## Calculated formation energy and mean nearest-neighbour distance of crystals of space group Pmmm that contain carbon

For 16 crystals of space group Pmmm that contain carbon, the table gives formation energy and mean nearest-neighbour distance. The values come from PET-OMat-S calculations that I run in UPET.

```
crystal      formation energy (eV/atom)  mean nearest-neighbour distance (Å)
ZrTa3C4                         -0.7314                                 2.25
HfTa3C4                         -0.7526                                 2.25
Hf2TaNbC4                        0.0951                                 2.23
Ta5NbC6                         -0.6207                                 2.23
Ta3NbC4                         -0.6129                                 2.23
TiTa7C8                         -0.6897                                 2.22
TiTa3C4                         -0.7420                                 2.21
Mn3In2Re3C2                      0.1739                                 2.19
Ta2NbCr3C6                      -0.1490                                 2.17
Fe3Co3Pb2C2                      0.2602                                 2.11
TaNbCr4C6                       -0.0260                                 2.06
NbCr3C4                          0.0423                                 2.05
Mg2Co3Ni3C2                     -0.1339                                 2.04
Cr3NiC4                          0.3066                                 2.03
Cr3FeC4                          0.2203                                 2.02
ErTiC4                           0.1208                                 1.85
```

The mean nearest-neighbour distance hardly separates Mg2Co3Ni3C2 (2.04 Å) from Cr3NiC4 (2.03 Å), while the formation energy does: -0.1339 eV/atom for Mg2Co3Ni3C2, 0.3066 eV/atom for Cr3NiC4. The mean nearest-neighbour distance and the formation energy mostly run against each other. A larger mean nearest-neighbour distance usually comes with a lower formation energy. Against this tendency, Mn3In2Re3C2 has a larger mean nearest-neighbour distance than Mg2Co3Ni3C2 (2.19 Å against 2.04 Å) and yet a higher formation energy (0.1739 eV/atom against -0.1339 eV/atom). One more counterexample involves Ta2NbCr3C6 and Hf2TaNbC4. For Ta2NbCr3C6 the mean nearest-neighbour distance is 2.17 Å, and for Hf2TaNbC4 it is 2.23 Å, so Hf2TaNbC4 has the larger mean nearest-neighbour distance, but the formation energy of Hf2TaNbC4 (0.0951 eV/atom) is higher than that of Ta2NbCr3C6 (-0.1490 eV/atom).